## Volume per atom and effective electron mass, calculated for crystals that contain gallium

The table lists the volume per atom and effective electron mass of 11 crystals that contain gallium, calculated with PBE+D4 in VASP 6.6.1.

```
crystal	volume per atom (Å³)	electron mass (mₑ)
GaInSe3 (R3m)	25.28	0.09
AlGaIn2O6 (P-6m2)	11.39	0.23
Ga3InSe2S2 (P3m1)	23.94	0.13
Ga2SeS (P-6m2)	22.51	0.16
Al2Ga2AsP3 (Fmm2)	20.75	0.34
Ga3InS4 (P3m1)	22.34	0.18
GaInS2 (R3m)	23.51	0.16
Ga3InSe4 (P3m1)	25.40	0.09
GaP (wurtzite)	20.02	0.18
Ga3InTe2Se2 (P3m1)	28.22	0.08
AlGaIn2S6 (P-6m2)	20.72	0.10
```

On the whole, the volume per atom falls as the effective electron mass rises. Ga2SeS and AlGaIn2S6 run against this: Ga2SeS has the larger effective electron mass (0.16 mₑ against 0.10 mₑ), yet its volume per atom is larger, 22.51 Å³ against 20.72 Å³. A further exception is Al2Ga2AsP3 against GaP. Al2Ga2AsP3 has the larger effective electron mass (0.34 mₑ against 0.18 mₑ), yet its volume per atom, at 20.75 Å³, is larger than the 20.02 Å³ of GaP. Ga3InTe2Se2 has the largest volume per atom (28.22 Å³), while AlGaIn2O6 has the smallest volume per atom (11.39 Å³).